This table collects density and bulk modulus for 10 crystals that contain indium, each calculated with PBE+D3 in CP2K.

| crystal | density (g/cm³) | bulk modulus (GPa) |
|---|---|---|
| InBiSb6Te12 (Pm) | 6.486 | 31 |
| AlGaIn2S6 (R3) | 4.296 | 80 |
| InN (wurtzite) | 6.673 | 125 |
| GaInAsN (P3m1) | 5.828 | 84 |
| InBPN (P-6m2) | 3.913 | 64 |
| ZnIn2S4 (I-4) | 4.222 | 41 |
| In2SbP (P-4m2) | 5.149 | 50 |
| In3As2P (P3m1) | 5.172 | 55 |
| InTe (R3m) | 5.511 | 22 |
| InP (zinc blende) | 4.626 | 62 |

Of all entries, InN has the highest density (6.673 g/cm³) and InBPN the lowest (3.913 g/cm³). In this table, bulk modulus and density show no clear relation.

Whether each of these crystals can be made is not settled by such calculations, and some of them exist only on paper.